## Crystals that contain indium: formation energy, shear modulus, maximum zone-centre phonon frequency without LO shift and mean nearest-neighbour distance

The following table collects the calculated formation energy, shear modulus, maximum zone-centre phonon frequency without LO shift and mean nearest-neighbour distance of 12 crystals that contain indium. The calculations were carried out in UPET 0.3.1 at the PET-OMat-S+D3(BJ) level.

| crystal | structure | formation energy (eV/atom) | shear modulus (GPa) | max. phonon at Γ, no LO shift (cm⁻¹) | mean nearest-neighbour distance (Å) |
|---|---|---|---|---|---|
| In8Te2Se3S3 | P3m1 | -0.45 | 14.98 | 253.3 | 2.6671 |
| In6Te4Se3S2 | Cm | -0.41 | 12.97 | 329.9 | 2.6540 |
| GaIn4Sb3As2 | Cm | -0.09 | 22.44 | 233.1 | 2.6364 |
| In4Se3S | Cm | -0.52 | 15.79 | 267.8 | 2.6169 |
| In4Te3S3 | Cm | -0.43 | 12.01 | 295.0 | 2.6157 |
| In8Se5S3 | Pm | -0.53 | 14.84 | 277.1 | 2.5938 |
| GaIn2Se3 | C2/m | -0.48 | 15.38 | 242.2 | 2.5894 |
| YSc2In3N6 | Cm | -0.93 | 106.46 | 596.6 | 2.2869 |
| ScAl2InN4 | P4/mmm | -0.97 | 147.10 | 750.7 | 2.1400 |
| ScIn5N6 | P31m | -0.33 | 53.61 | 583.2 | 2.1390 |
| AlGaInN3 | C2/m | -0.39 | 115.15 | 662.4 | 2.1050 |
| AlGa4In2N7 | Imm2 | -0.54 | 86.70 | 706.9 | 1.9913 |

The shear modulus and the mean nearest-neighbour distance tend to move in opposite directions across the table. A counterexample is provided by In8Te2Se3S3 and In4Te3S3. The shear modulus is 14.98 GPa for In8Te2Se3S3 and 12.01 GPa for In4Te3S3, so that of In8Te2Se3S3 is higher. The mean nearest-neighbour distance is 2.6671 Å for In8Te2Se3S3 and 2.6157 Å for In4Te3S3, so that of In8Te2Se3S3 is larger.

The highest shear modulus in the table belongs to ScAl2InN4, with 147.10 GPa, and the lowest to In4Te3S3, with 12.01 GPa. Of the crystals listed, 3 contain aluminium. Their mean shear modulus is 116.32 GPa, while that of the others is 29.83 GPa.